Calculations with PBE, performed in CP2K, provide the mean nearest-neighbour distance, ionisation energy and electron affinity of the 8 sheets that contain sulfur gathered in the following table.

| crystal | mean nearest-neighbour distance (Å) | ionisation energy (eV) | electron affinity (eV) |
|---|---|---|---|
| Sn2Pb2SO3 | 2.26 | 4.37 | 2.3 |
| TaNbSe2S2I4 | 2.57 | 5.17 | 3.8 |
| Mo3Se2S4 | 2.44 | 5.62 | 4.0 |
| Hf6Te5SeS6 | 2.64 | 5.44 | 4.9 |
| Hf2Se3S | 2.61 | 5.81 | 5.0 |
| ZrHfTeSeS2 | 2.63 | 5.27 | 5.2 |
| ZrTiSe2S2 | 2.51 | 5.64 | 5.5 |
| CrAsS4 | 2.25 | 5.97 | 5.8 |

Of all entries, Hf6Te5SeS6 shows the largest mean nearest-neighbour distance and CrAsS4 the smallest. For these crystals, the mean nearest-neighbour distance and the ionisation energy appear to vary independently of one another. Although the mean nearest-neighbour distance of Sn2Pb2SO3 (2.26 Å) is close to that of CrAsS4 (2.25 Å), the ionisation energy is quite different: 4.37 eV for Sn2Pb2SO3 against 5.97 eV for CrAsS4.